Point defects in crystals that contain oxygen: calculated maximum gap near the Fermi level and maximum atomic spin moment

For 9 point defects in crystals that contain oxygen, the maximum gap near the Fermi level and maximum atomic spin moment were calculated with PBEsol+D3. The program used was SIESTA. The table below shows the results. All structures had first been relaxed with PBE. The properties were then calculated with another method.

\begin{tabular}{lrrrr}
\hline
crystal & crystal structure & defect & max. gap near the Fermi level (eV) & max. spin moment of an atom (μB) \\
\hline
SiGeO4 & I-4 & Ga-doped, cell of 30 atoms & 4.14 & 0.22 \\
Mg3ZnO4 & Cmmm & Mg vacancy (site 2 of 2), cell of 31 atoms & 2.96 & 0.26 \\
AlInO3 & R32 & Al vacancy, cell of 39 atoms & 2.11 & 0.30 \\
AlGaIn2O6 & R3 & Ga vacancy, cell of 39 atoms & 1.71 & 0.33 \\
AlGa2InO6 & R3 & Cd-doped, cell of 40 atoms & 1.69 & 0.13 \\
Al3BiO6 & R3 & Sn-doped, cell of 40 atoms & 1.41 & 0.32 \\
ZnO & wurtzite & N-doped, cell of 36 atoms & 0.66 & 0.39 \\
GeO2 & rutile & As-doped, cell of 24 atoms & 0.66 & 0.57 \\
In2O3 & R-3c & In vacancy, cell of 29 atoms & 0.65 & 0.56 \\
\hline
\end{tabular}

When the crystals are compared by maximum gap near the Fermi level, those with a larger maximum gap near the Fermi level mostly have a smaller maximum atomic spin moment. The Mg vacancy in Mg3ZnO4 and Cd-doped AlGa2InO6 do not follow this tendency. The Mg vacancy in Mg3ZnO4 has the larger maximum gap near the Fermi level (2.96 eV against 1.69 eV), but its maximum atomic spin moment is larger (0.26 μB against 0.13 μB). The mean maximum atomic spin moment is 0.27 μB for the 4 crystals that contain aluminium and 0.40 μB for the crystals that do not.